For 12 crystals of space group Pm-3m that contain tellurium, the density and volume per atom were calculated with PET-OMAD-S using UPET 0.3.1. The results are given below. Unlike the other columns, the mean atomic mass follows directly from the formula.

```
crystal   density (g/cm³)  mean atomic mass (u)  volume per atom (Å³)
Mg3TeC                4.0                    43                 17.78
Mg4TeS3               3.4                    40                 19.70
Mg4Te3S               4.5                    64                 23.81
Mg3SiTe               3.0                    46                 25.04
Ca4TeSe3              4.1                    66                 26.81
Pb4TeS3               7.8                   132                 28.04
Pb4TeSe3              8.3                   149                 29.85
Sn4Te3Se              6.5                   117                 29.96
Pb4Te3S               8.1                   155                 31.76
La3PbTe4              7.2                   142                 32.85
BaPb3Te4              7.4                   159                 35.78
BaSr3Te4              5.0                   114                 37.62
```

The mean atomic mass is mostly higher where the volume per atom is larger, though not in every case. The tendency does not hold for BaSr3Te4 and Pb4TeSe3. Although BaSr3Te4 has the larger volume per atom, 37.62 Å³ compared with 29.85 Å³, its mean atomic mass of 114 u is lower than the 149 u of Pb4TeSe3. The mean volume per atom is 21.58 Å³ among the 4 crystals that contain magnesium and 31.58 Å³ among the others. Of the crystals listed, BaSr3Te4 has the largest volume per atom (37.62 Å³) and Mg3TeC the smallest volume per atom (17.78 Å³).